The following table contains the calculated mean nearest-neighbour distance, density and formation energy for 9 crystals of space group Cm that contain sulfur. All values were obtained with PBE+D3(BJ) in VASP 6.6.1.

| crystal | mean nearest-neighbour distance (Å) | density (g/cm³) | formation energy (eV/atom) |
|---|---|---|---|
| Hf4Se3S5 | 2.562 | 6.78 | -1.558 |
| Nb4SeS7 | 2.472 | 4.90 | -1.122 |
| TaWS4 | 2.422 | 7.62 | -1.051 |
| HfNbSn2S8 | 2.510 | 4.88 | -0.901 |
| ReWMo2S8 | 2.394 | 6.58 | -0.840 |
| HfSn3Se4S4 | 2.608 | 5.64 | -0.677 |
| Pt3Se5S | 2.484 | 9.61 | -0.388 |
| Sb4TeSe3S2 | 2.789 | 5.81 | -0.273 |
| As2SeS2 | 2.428 | 4.56 | -0.168 |

With 2.789 Å, Sb4TeSe3S2 showed the largest mean nearest-neighbour distance of all entries. At the other end, the mean nearest-neighbour distance of ReWMo2S8 was 2.394 Å. In this set of crystals, the mean nearest-neighbour distance varied without any apparent dependence on the formation energy.